# Computed density of states near the Fermi level and maximum atomic spin moment of point defects in crystals that contain copper

Each row holds one of 11 point defects in crystals that contain copper. The columns give the density of states near the Fermi level and maximum atomic spin moment, calculated with r2SCAN in VASP 6.6.1.

```
crystal    crystal structure                      defect  DOS within 0.4 eV of the Fermi level (states/eV per atom)  max. spin moment of an atom (μB)
CoCu2                 I4/mmm                      25% Fe                                                        0.6                               3.0
AlCoCu                  P3m1                      25% Pt                                                        0.5                               1.6
NiCu9                  P-6m2                    11.1% Ag                                                        0.4                               0.3
CuRh2Si              Heusler  Mn-doped, cell of 32 atoms                                                        0.4                               3.9
Al2CoCu               P4/mmm                      25% Mn                                                        0.3                               3.6
Cu2AgPt                 Pmm2                      25% Mn                                                        0.3                               4.1
Al2Cu                  P-3m1  Mn-doped, cell of 27 atoms                                                        0.3                               3.4
Cu                       fcc  Cr-doped, cell of 27 atoms                                                        0.3                               3.6
CuAu                  P4/mmm  Mn-doped, cell of 32 atoms                                                        0.3                               4.2
Cu4O3               I4_1/amd   P-doped, cell of 28 atoms                                                        0.2                               0.5
Zn2CdCuO4               P3m1                       25% F                                                        0.2                               0.0
```

Mn-doped CuAu has the largest maximum atomic spin moment, with 4.2 μB. Zn2CdCuO4 with 25% F has the smallest, with 0.0 μB. No clear link between the maximum atomic spin moment and the density of states near the Fermi level appears in these data.